This table gives band gap, mean nearest-neighbour distance and effective hole mass for 9 crystals that contain gallium. Calculations done in CP2K 2026.2 at the PBE+D3 level. The mean atomic mass column comes from the formula, not from the calculations.

```
crystal,band gap (eV),mean nearest-neighbour distance (Å),hole mass (mₑ),mean atomic mass (u)
GaAl3N4 (Cm),3.58,1.8996,0.66,26
Ga2BP3 (P3m1),0.87,2.1677,0.24,41
Al2GaInP4 (Pm),1.35,2.3884,0.34,45
AlGa2InS6 (R3),0.76,2.4056,0.65,47
Al3GaSbAs2P (Pm),0.67,2.4596,0.17,57
GaInS2 (P-3m1),0.91,2.4541,0.32,62
Ga3As2P (P3m1),0.53,2.4227,0.09,65
AlGaInAs3 (Cm),0.40,2.4982,0.08,73
Al2GaInSb2AsP (Cm),0.48,2.5097,0.12,73
```

The band gap of GaAl3N4 is the largest here, 3.58 eV. That of AlGaInAs3 is the smallest, 0.40 eV. Sorting by band gap roughly sorts by effective hole mass too. A larger band gap mostly goes with a larger effective hole mass. One case that does not fit: GaInS2 against AlGa2InS6. The band gap of GaInS2 is larger (0.91 eV against 0.76 eV). Its effective hole mass is smaller (0.32 mₑ against 0.65 mₑ).